## Table of crystals that contain iodine with their computed effective hole mass and minimum direct gap

Each row is one of 7 crystals that contain iodine, and the columns give the effective hole mass and minimum direct gap. The numbers are calculated, using LDA as implemented in GPAW. The geometry of each crystal comes from an earlier relaxation with PBEsol.

```
crystal      structure  hole mass (mₑ)  minimum direct gap (eV)
Ba2MgI2Cl4      I4/mmm           1.229                     3.37
MgScSe2I         I-4m2           1.173                     1.54
GaCuI4             I-4           0.688                     1.62
SnPI                Cm           0.611                     0.47
Mg4CI4          I4/mmm           0.515                     0.60
Ag2ICl            P3m1           0.434                     0.69
Cs2Ge2I3Br3         Cm           0.061                     0.51
```

Roughly speaking, the crystals that have the larger minimum direct gap are also the ones with the larger effective hole mass, though there are exceptions. One pair that breaks the pattern is Ag2ICl and SnPI. The minimum direct gap of Ag2ICl is 0.69 eV and that of SnPI is 0.47 eV, yet the effective hole mass of Ag2ICl, 0.434 mₑ, is smaller than the 0.611 mₑ of SnPI. Group the crystals into those that contain magnesium, 3 of them, and the others. The mean minimum direct gap is 1.84 eV for the first group and 0.82 eV for the second.